# Computed values of distance to the site's neighbours and change in volume per atom for nitrogen-doped crystals that contain oxygen

This table presents the distance to the site's neighbours and change in volume per atom of 6 nitrogen-doped crystals that contain oxygen. The values were computed with PBE using VASP 6.6.1.

```
crystal,crystal structure,defect,mean distance to neighbours (Å),change in volume (%)
Mg3ZnO4,Pm-3m,"N-doped, cell of 32 atoms",2.14,0.697
MgZn5O6,P3m1,"N-doped, cell of 48 atoms",2.01,0.407
HgGeO3,R32,"N-doped, cell of 30 atoms",2.01,-0.033
ZnO,zinc blende,"N-doped, cell of 32 atoms",1.95,-0.166
Cu2PHO5,Pnnm,"N-doped, cell of 36 atoms",1.67,0.370
LiO2,Pnnm,"N-doped, cell of 24 atoms",1.21,12.311
```

The extremes of the change in volume per atom in this set are N-doped LiO2, at 12.311 %, and N-doped ZnO, at -0.166 %, the former being the largest and the latter the smallest. Within this set, the change in volume per atom does not follow the distance to the site's neighbours in any recognizable way.